Calculated volume per atom and bulk modulus for crystals that contain tin

The numbers in this table are calculated, not measured: volume per atom and bulk modulus for 9 crystals that contain tin, from PBEsol runs in Quantum ESPRESSO 7.5.

```
crystal                     volume per atom (Å³)  bulk modulus (GPa)
V3Sn (Pm-3n)                              14.693              179.42
SiSnC2 (P3m1)                             13.062              167.90
Ba2TaSnO6 (Fm-3m)                         14.863              138.76
YPd2Sn (Heusler)                          18.727              125.54
MgAgPdSn (F-43m)                          17.435              103.61
ZnAg2SnS4 (I-42m)                         22.172               67.32
SnPb3Se4 (Pm-3m)                          27.876               54.94
Mg2Sn (antifluorite)                      25.414               44.26
CsSnCl3 (cubic perovskite)                33.681               26.15
```

There is a general tendency for a larger volume per atom to come with a lower bulk modulus. Not every pair follows it. For V3Sn the volume per atom is 14.693 Å³ and for SiSnC2 it is 13.062 Å³, but the bulk modulus of V3Sn (179.42 GPa) is higher than that of SiSnC2 (167.90 GPa). The volume per atom runs from 13.062 Å³ for SiSnC2 up to 33.681 Å³ for CsSnCl3.

Keep in mind that these calculations say nothing about whether every crystal here can actually be made. Some exist only on paper.